**Computed electron affinity and ionisation energy for a set of sheets that contain indium**

Listed below are 7 sheets that contain indium with their electron affinity and ionisation energy. All values were computed with r2SCAN+D3(BJ) using GPAW. Crystal structures were relaxed beforehand with PBE+D3(BJ).

```
crystal                     form  electron affinity (eV)  ionisation energy (eV)
InTe        parallel, Te over Te                    3.91                     5.4
InCuTe2                 5 layers                    4.13                     4.5
In2SeS                  2 layers                    4.49                     6.1
InS          parallel, S over In                    4.59                     6.4
InSe                    3 layers                    4.59                     5.8
InSbTe2Se           single layer                    4.90                     5.6
In2S3      turned 180°, S over S                    5.91                     7.2
```

Of the crystals listed, In2S3 has the highest ionisation energy (7.2 eV) and InCuTe2 the lowest (4.5 eV). The table shows a broad positive relation between ionisation energy and electron affinity: a higher ionisation energy usually accompanies a larger electron affinity. An exception is In2SeS: its ionisation energy is higher than that of InSbTe2Se (6.1 eV against 5.6 eV), yet its electron affinity is smaller (4.49 eV against 4.90 eV).